**Calculated formation energy, minimum direct gap and effective electron mass of crystals of four elements**

For 10 crystals of four elements, the table gives the formation energy, minimum direct gap and effective electron mass, as calculated with PBEsol in Quantum ESPRESSO. Unlike the other columns, the mean atomic mass is not a result of the calculations but of the formula.

```json
[
  {"crystal": "MgZn2CdS4", "structure": "R3m", "mean atomic mass (u)": 49.5, "formation energy (eV/atom)": -0.8989, "minimum direct gap (eV)": 1.6, "electron mass (mₑ)": 0.17},
  {"crystal": "Ba2CaTi3O9", "structure": "Cmmm", "mean atomic mass (u)": 40.2, "formation energy (eV/atom)": -3.2108, "minimum direct gap (eV)": 1.9, "electron mass (mₑ)": 0.56},
  {"crystal": "Sc6GaInN8", "structure": "C2", "mean atomic mass (u)": 35.4, "formation energy (eV/atom)": -1.5380, "minimum direct gap (eV)": 0.9, "electron mass (mₑ)": 0.44},
  {"crystal": "YSc3Ga2N6", "structure": "Cm", "mean atomic mass (u)": 37.3, "formation energy (eV/atom)": -1.3282, "minimum direct gap (eV)": 2.0, "electron mass (mₑ)": 0.30},
  {"crystal": "CsPbBrCl2", "structure": "P4/mmm", "mean atomic mass (u)": 98.2, "formation energy (eV/atom)": -1.5034, "minimum direct gap (eV)": 1.5, "electron mass (mₑ)": 0.20},
  {"crystal": "Al2Ga5BiO12", "structure": "R3", "mean atomic mass (u)": 40.2, "formation energy (eV/atom)": -2.0539, "minimum direct gap (eV)": 2.6, "electron mass (mₑ)": 0.47},
  {"crystal": "AlGa2BN4", "structure": "P3m1", "mean atomic mass (u)": 29.2, "formation energy (eV/atom)": -0.7693, "minimum direct gap (eV)": 3.0, "electron mass (mₑ)": 0.29},
  {"crystal": "ScAl3In2N6", "structure": "P31m", "mean atomic mass (u)": 36.6, "formation energy (eV/atom)": -0.9597, "minimum direct gap (eV)": 2.3, "electron mass (mₑ)": 0.30},
  {"crystal": "SrTi2SnO6", "structure": "Amm2", "mean atomic mass (u)": 39.8, "formation energy (eV/atom)": -2.8108, "minimum direct gap (eV)": 1.9, "electron mass (mₑ)": 0.78},
  {"crystal": "CsRbHfF6", "structure": "P3m1", "mean atomic mass (u)": 56.8, "formation energy (eV/atom)": -3.4785, "minimum direct gap (eV)": 7.3, "electron mass (mₑ)": 0.52}
]
```

AlGa2BN4 has the highest formation energy in the table, -0.7693 eV/atom, and CsRbHfF6 the lowest, -3.4785 eV/atom. Formation energy and effective electron mass mostly run opposite: a higher formation energy usually means a smaller effective electron mass.

An exception: the formation energy of ScAl3In2N6 is higher than that of CsPbBrCl2 (-0.9597 eV/atom against -1.5034 eV/atom), but its effective electron mass is larger (0.30 mₑ against 0.20 mₑ). Of the crystals, 3 contain oxygen. Their mean formation energy is -2.6918 eV/atom, against -1.4966 eV/atom for the others.